**Calculated surface energy, mean nearest-neighbour distance, band gap and electron affinity of films that contain fluorine**

Calculated values of surface energy, mean nearest-neighbour distance, band gap and electron affinity for 14 films that contain fluorine follow. Method: LDA. Program: GPAW.

```
crystal         crystal structure    film  surface energy (J/m²)  mean nearest-neighbour distance (Å)  band gap (eV)  electron affinity (eV)
LuOF(0001)                   R-3m   6.2 Å                   1.28                               2.2055            4.5                   2.340
CdF2(110)                fluorite   5.6 Å                   0.78                               2.2457            2.8                   4.633
SrF2(110)                fluorite  12.0 Å                   0.71                               2.4082            5.8                   1.060
Sr2CaF6(11-20)              P-3m1   7.9 Å                   0.69                               2.3176            5.8                   1.134
MgZnF4(100)                  Cmmm   6.5 Å                   0.66                               1.9217            4.6                   4.922
NaYF4(11-20)                 R-3m   7.7 Å                   0.65                               2.1576            6.2                   1.583
BaCuTeF(100)               P4/nmm   6.5 Å                   0.57                               2.5173            0.8                   2.437
NaBiF4(11-20)                R-3m   6.0 Å                   0.43                               2.2220            3.7                   2.597
ZnCdPF(11-20)               P-6m2   8.1 Å                   0.39                               2.2748            0.9                   4.522
NaF(001)                rock salt  11.3 Å                   0.39                               2.2545            6.0                   1.214
Cs2ZrF6(10-10)              P-3m1  21.4 Å                   0.24                               2.1991            6.9                   0.742
RbF(001)                rock salt  16.4 Å                   0.23                               2.7115            5.2                   0.889
SnF2(111)                fluorite  16.7 Å                   0.15                               2.3187            3.0                   2.600
RbGaF4(100)                 I-4m2   7.4 Å                   0.06                               1.9915            5.0                   3.986
```

- Of these crystals, Cs2ZrF6(10-10) has the largest band gap, at 6.9 eV, and BaCuTeF(100) the smallest band gap, at 0.8 eV.
- A larger band gap tends to go with a smaller electron affinity.
- MgZnF4(100) and BaCuTeF(100) run against the tendency. MgZnF4(100) has the larger band gap, 4.6 eV against 0.8 eV, yet the larger electron affinity, 4.922 eV against 2.437 eV.